### Longitudinal speed of sound, minimum optical phonon frequency and transverse speed of sound of crystals of four elements

Below are the longitudinal speed of sound, minimum optical phonon frequency and transverse speed of sound of 10 crystals of four elements. Each value comes from an LDA calculation carried out in VASP.

| crystal | longitudinal speed of sound (km/s) | min. optical phonon at Γ (cm⁻¹) | transverse speed of sound (km/s) |
|---|---|---|---|
| ZnCd2Hg3Te6 (Cm) | 3.102 | 23.2 | 1.490 |
| BaCaSn2O6 (P4/mmm) | 6.734 | -134.9 | 3.768 |
| Ga5SbAs2P2 (I-4m2) | 5.150 | 51.8 | 2.977 |
| Hf2SiSnO8 (I-4m2) | 6.532 | 58.5 | 3.079 |
| Ba3ZrHf2O9 (P4/mmm) | 6.467 | 68.7 | 3.742 |
| Cs4WTeO6 (P3) | 2.551 | 42.9 | 1.025 |
| Sr2HfTiO6 (P4mm) | 6.785 | -111.0 | 3.846 |
| Ga3SbAsP (Imm2) | 4.935 | 58.8 | 2.848 |
| Li2TaSbO6 (R3) | 6.602 | 173.9 | 3.998 |
| YInAg2S4 (I-4) | 4.087 | 27.7 | 1.375 |

At 173.9 cm⁻¹, the minimum optical phonon frequency of Li2TaSbO6 is the highest in the table. At the other end stands BaCaSn2O6, whose minimum optical phonon frequency of -134.9 cm⁻¹ is the lowest. Sorting the crystals by minimum optical phonon frequency leaves their transverse speed of sound without any recognisable pattern. The 3 crystals that contain antimony have a mean minimum optical phonon frequency of 94.8 cm⁻¹, against -3.6 cm⁻¹ for the others. The phonon frequencies are listed in the table, where an imaginary frequency appears as a negative value. A structure with such a value is not stable in this form.